### Crystals that contain barium: volumes per atom

The volumes per atom below are computed values. We got them with PET-OMat-S in UPET 0.3.1, for 15 crystals that contain barium. Don't count the mean atomic mass as a result. It comes from the formula alone.

| crystal | volume per atom (Å³) | mean atomic mass (u) |
|---|---|---|
| Ba2PbAs2 (Cmc2_1) | 35.210 | 126 |
| BaAg5 (P6/mmm) | 23.513 | 113 |
| BaPd5 (P6/mmm) | 19.883 | 112 |
| BaPbO3 (Imma) | 16.497 | 79 |
| BaLi2SnSe4 (P-42c) | 28.621 | 73 |
| Ba2ZrPbO6 (P4/mmm) | 15.762 | 67 |
| Ba3MoO6 (C2/m) | 17.498 | 60 |
| BaLiP (P-62m) | 26.169 | 58 |
| BaGa2H2 (P-3m1) | 17.943 | 56 |
| BaTi2PbO6 (Pmm2) | 13.281 | 54 |
| Ba2MnCoO5 (P4/mmm) | 14.507 | 52 |
| BaCr3O4 (Cmmm) | 16.588 | 45 |
| BaAl2SnO6 (R32) | 11.492 | 41 |
| BaHfH6 (R-3m) | 9.352 | 40 |
| KBaV2O6 (Fm-3m) | 12.098 | 37 |

Now compare the mean atomic mass with the volume per atom. A higher mean atomic mass mostly comes with a larger volume per atom. But look at BaPbO3 and BaLiP. BaPbO3 has the higher mean atomic mass, 79 u against 58 u. Yet its volume per atom is smaller: 16.497 Å³ against 26.169 Å³. There are 8 crystals here that contain oxygen. On average their volume per atom is 14.715 Å³, against 22.956 Å³ for the remaining ones.